### Calculated ionisation energy, band gap and electron affinity of single layers that contain phosphorus

Using GPAW at the PBEsol level, I obtained the ionisation energy, band gap and electron affinity for 18 single layers that contain phosphorus, as tabulated below.

| crystal | ionisation energy (eV) | band gap (eV) | electron affinity (eV) |
|---|---|---|---|
| VPC2 | 6.3 | 0.33 | 6.0 |
| CoPS4 | 5.7 | 0.76 | 4.9 |
| Sb2AsPSe8 | 5.2 | 0.28 | 4.9 |
| SiGe10P12C | 5.7 | 1.21 | 4.5 |
| MnGeP2Se6 | 4.9 | 0.48 | 4.4 |
| HgPSeS2 | 5.9 | 1.68 | 4.3 |
| AlPS4 | 6.2 | 2.05 | 4.2 |
| Si3AsP2 | 5.6 | 1.48 | 4.1 |
| SiGeP2 | 5.7 | 1.64 | 4.1 |
| BePS3 | 6.0 | 1.98 | 4.0 |
| Al3BP4 | 5.4 | 1.40 | 4.0 |
| B2PN | 5.5 | 1.70 | 3.8 |
| SrPSe3 | 5.8 | 2.17 | 3.7 |
| SnPHSe3 | 5.1 | 1.44 | 3.6 |
| B3P2N | 4.4 | 0.83 | 3.6 |
| AlP | 5.4 | 2.27 | 3.1 |
| BiPN2F2 | 5.4 | 2.62 | 2.7 |
| P2O3 | 6.4 | 3.90 | 2.5 |

The electron affinity ranges from 2.5 eV for P2O3 to 6.0 eV for VPC2. As a rule, though not without exceptions, the crystals with a larger electron affinity are those whose band gap is smaller. An exception is found for AlPS4 and B3P2N: the electron affinity of AlPS4 is larger (4.2 eV against 3.6 eV), yet its band gap is larger (2.05 eV against 0.83 eV). Likewise, the electron affinity of HgPSeS2 (4.3 eV) is larger than that of Al3BP4 (4.0 eV), while the band gap of HgPSeS2 (1.68 eV) is larger than that of Al3BP4 (1.40 eV). The mean electron affinity is 3.4 eV for the 3 crystals that contain nitrogen and 4.2 eV for those that do not.